## Calculated minimum direct gaps of crystals that contain selenium

Listed below are the minimum direct gaps of 6 crystals that contain selenium, as obtained from calculations at the TASK level with VASP 6.6.1. Structural relaxation was carried out beforehand with a different method, r2SCAN+D3(BJ). The column for mean atomic mass is derived from the chemical formulae rather than from the calculations.

| crystal | structure | mean atomic mass (u) | minimum direct gap (eV) |
|---|---|---|---|
| In2Se3 | R-3m | 93 | 1.19 |
| SnSeS | P3m1 | 77 | 1.68 |
| Al2SeS | Cm | 41 | 3.61 |
| Ga2SeS | Cm | 63 | 2.88 |
| InSe | P6_3/mmc | 97 | 1.54 |
| In2SeS | Cm | 85 | 2.31 |

The minimum direct gap ranges from 1.19 eV for In2Se3 to 3.61 eV for Al2SeS. Crystals with a higher mean atomic mass tend to have a smaller minimum direct gap, although the trend is not without exceptions. One departure from the trend concerns InSe and In2Se3. With 97 u against 93 u, InSe has the higher mean atomic mass, but its minimum direct gap (1.54 eV) is larger than that of In2Se3 (1.19 eV). The mean minimum direct gap is 1.68 eV for the 3 entries that contain indium and 2.72 eV for all other entries. In the sequence Al2SeS 3.61 eV, Ga2SeS 2.88 eV, In2SeS 2.31 eV, only one element changes, descending one group of the periodic table, and each step lowers the minimum direct gap.